# Table of calculated formation energy and lattice parameter a: crystals of space group P4_122

The table reports formation energy and lattice parameter a for 8 crystals of space group P4_122. These values were not measured but calculated, with PBE+U in VASP.

```
crystal   formation energy (eV/atom)  a (Å)
LiCoOsO4                      -1.603   6.02
TiZnFeO4                      -2.409   6.18
Ni2SeO4                       -1.055   6.20
NbCoCuO4                      -1.969   6.29
LiNiAgF4                      -2.229   6.41
LiFeCuF4                      -2.327   6.51
MnAgOsO4                      -1.247   6.55
NbFeAgO4                      -1.970   6.59
```

The lattice parameter a and the formation energy do not appear to be related in any systematic way here. The formation energy is highest for Ni2SeO4 (-1.055 eV/atom) and lowest for TiZnFeO4 (-2.409 eV/atom).